### Table: mean nearest-neighbour distance and c-axis Drude plasma energy of crystals of two elements

The 9 crystals of two elements in the following table were each treated with PBEsol in VASP 6.6.1, and the table shows the calculated mean nearest-neighbour distance and c-axis Drude plasma energy.

```
crystal,structure,mean nearest-neighbour distance (Å),c-axis Drude plasma energy (eV)
AlNi,WC type,2.4602,8.2
Na2Au,I4/mcm,2.9469,8.1
MgAu,CsCl type,2.8205,8.8
CoMo2,I4/mcm,2.4637,4.6
HfF2,I4/mmm,2.2816,6.4
Si3Sn,I4/mmm,2.8420,12.9
Al4Ni,I4/mmm,2.6034,6.5
Ga3Ni2,P-3m1,2.4152,4.6
NbGe3,I4/mmm,2.7239,6.6
```

Na2Au has the largest mean nearest-neighbour distance in the table, at 2.9469 Å, whereas the smallest mean nearest-neighbour distance belongs to HfF2, at 2.2816 Å. Crystals with a higher c-axis Drude plasma energy tend to have a larger mean nearest-neighbour distance as well, although the trend is not perfect. AlNi and Al4Ni go against this tendency. The c-axis Drude plasma energy is higher for AlNi (8.2 eV) than for Al4Ni (6.5 eV), whereas the mean nearest-neighbour distance of AlNi, 2.4602 Å, is smaller than that of Al4Ni, 2.6034 Å.